For 13 crystals of space group C222 that contain oxygen, the lattice parameter b and formation energy were computed with PBEsol, using the unnamed code. The results are given in the table. Unlike the other columns, the mean atomic mass follows from the chemical formula and needs no calculation.

```
crystal    mean atomic mass (u)  b (Å)  formation energy (eV/atom)
TiNb2RuO8                  38.6   8.68                     -2.3664
TiSi2O6                    22.2   9.42                     -2.8953
HfTiV2O8                   38.0   9.71                     -2.8098
HfTiGe2O8                  41.6   9.92                     -2.4625
ZrTiGe2O8                  34.4   9.96                     -2.4440
Hf2TiRuO8                  52.8   9.96                     -2.6843
Hf2TiVO8                   48.6  10.00                     -3.0826
Zr2TiO6                    36.3  10.29                     -3.1033
ZrHfMo2O8                  49.1  10.44                     -2.5579
Hf2SnO6                    63.5  10.63                     -2.5600
LaScTa2O8                  56.1  11.45                     -3.1884
Ge3Sn9O16                  55.1  12.01                     -1.4958
Sn9Pb3O16                  69.5  12.31                     -1.2202
```

Sn9Pb3O16 has the largest lattice parameter b in the table (12.31 Å), and TiNb2RuO8 the smallest (8.68 Å). The lattice parameter b and the mean atomic mass tend to go together in this table: a larger lattice parameter b usually comes with a higher mean atomic mass. The trend does not hold for ZrTiGe2O8 and TiNb2RuO8. The lattice parameter b is 9.96 Å for ZrTiGe2O8 and 8.68 Å for TiNb2RuO8, while the mean atomic mass is 34.4 u and 38.6 u respectively, so the mean atomic mass of ZrTiGe2O8 is lower. The same kind of deviation appears when Zr2TiO6 is compared with HfTiGe2O8. The lattice parameter b is larger for Zr2TiO6 than for HfTiGe2O8, at 10.29 Å and 9.92 Å respectively, whereas the mean atomic mass is lower for Zr2TiO6 than for HfTiGe2O8, at 36.3 u against 41.6 u. The 3 crystals that contain tin have a mean lattice parameter b of 11.65 Å, compared with 9.98 Å for the others.